Below are the effective electron mass and density of 12 crystals of space group P-3m1. None of these numbers comes from experiment. They were all calculated in VASP at the r2SCAN+D3(BJ) level.

| crystal | electron mass (mₑ) | density (g/cm³) |
|---|---|---|
| Ga4Te3Se | 0.146 | 5.311 |
| In2SeS | 0.147 | 5.048 |
| Ga4TeSe3 | 0.149 | 5.148 |
| GaInS2 | 0.205 | 4.322 |
| Mg2In2Te2Se3 | 0.293 | 5.049 |
| CdH2O2 | 0.334 | 4.987 |
| Mg3P2 | 0.337 | 2.365 |
| ZnH2O2 | 0.356 | 4.188 |
| ZrSi3S8 | 0.365 | 3.098 |
| ZnCd2Cl6 | 0.381 | 3.970 |
| Zr2SeS3 | 0.523 | 4.216 |
| HfSn2S6 | 0.536 | 4.944 |

In this set, HfSn2S6 has the largest effective electron mass: 0.536 mₑ. Ga4Te3Se lies at the other end, with 0.146 mₑ. The density and the effective electron mass tend to move in opposite directions in this table. A crystal with a higher density will most often have a smaller effective electron mass. A few may break the pattern. Not every pair follows the trend. For HfSn2S6 the density is 4.944 g/cm³ and the effective electron mass is 0.536 mₑ. For Mg3P2 they are 2.365 g/cm³ and 0.337 mₑ. So HfSn2S6 has the higher density, but its effective electron mass is larger. Look at the 3 crystals that contain gallium. On average their effective electron mass is 0.167 mₑ. For all the others it is 0.364 mₑ. ZnH2O2 and Zr2SeS3 have nearly equal density, 4.188 g/cm³ and 4.216 g/cm³. Yet for ZnH2O2 the effective electron mass is 0.356 mₑ, and for Zr2SeS3 it is 0.523 mₑ.